Below are 10 films with (0001) faces with their mean nearest-neighbour distance and surface energy. All values are calculated, with MACE-MPA-0 in MACE.

```
crystal,crystal structure,film,mean nearest-neighbour distance (Å),surface energy (J/m²)
TiNiO3(0001),R-3,4.6 Å,1.8297,1.911
InCu3O2(0001),R-3m,6.5 Å,1.9377,0.085
AlCo2Si2(0001),P-3m1,9.3 Å,2.2934,1.634
Pt2Si3(0001),P6_3/mmc,18.2 Å,2.4437,1.307
MnFe2Ni9(0001),P-3m1,12.1 Å,2.4777,2.522
NbSi2(0001),P6_222,13.1 Å,2.5881,1.962
Mn3Sn(0001),P6_3/mmc,8.5 Å,2.6233,1.222
TaNb2Ru9(0001),P-3m1,13.3 Å,2.6720,2.204
Mg3Sn(0001),P6_3/mmc,5.2 Å,3.1517,0.487
BaPb3(0001),R-3m,14.3 Å,3.4102,0.307
```

There is no clear tendency linking the mean nearest-neighbour distance with the surface energy among these crystals. The surface energy of MnFe2Ni9(0001), 2.522 J/m², is the highest in the table, and that of InCu3O2(0001), 0.085 J/m², is the lowest. A similar mean nearest-neighbour distance does not mean a similar surface energy here: Mn3Sn(0001) (2.6233 Å) and TaNb2Ru9(0001) (2.6720 Å) have a surface energy of 1.222 J/m² and 2.204 J/m².